Each row of the table is one of 9 crystals that contain selenium. The columns give the median optical transition energy and refractive index at 589 nm. All entries were obtained with r2SCAN (shifted to the PBE0 gap) in VASP 6.6.1.

| crystal | median optical transition energy (eV) | refractive index at 589 nm |
|---|---|---|
| MgSn2SeS2 (I4/mmm) | 4.4 | 4.14 |
| PbSe2 (Pbcn) | 4.4 | 3.49 |
| MgPb2SeS2 (I4/mmm) | 4.9 | 3.25 |
| CdCu2GeSe4 (I-42m) | 5.4 | 3.26 |
| GaCuSe2 (I-42d) | 6.3 | 3.11 |
| MgAg2SnSe4 (I-4) | 6.3 | 2.77 |
| CdCu2SiSe4 (I-42m) | 6.4 | 2.88 |
| Mg2Ag4GeSnSe8 (C2) | 6.4 | 2.70 |
| MgAg2GeSe4 (I-4) | 6.5 | 2.65 |

The table shows a tendency. A higher refractive index at 589 nm usually comes with a lower median optical transition energy. CdCu2GeSe4 and MgPb2SeS2 go against this tendency. CdCu2GeSe4 has the higher refractive index at 589 nm, 3.26 against 3.25. Yet its median optical transition energy is higher, 5.4 eV against 4.9 eV. The 3 crystals that contain silver have a mean median optical transition energy of 6.4 eV. The others have a mean of 5.3 eV.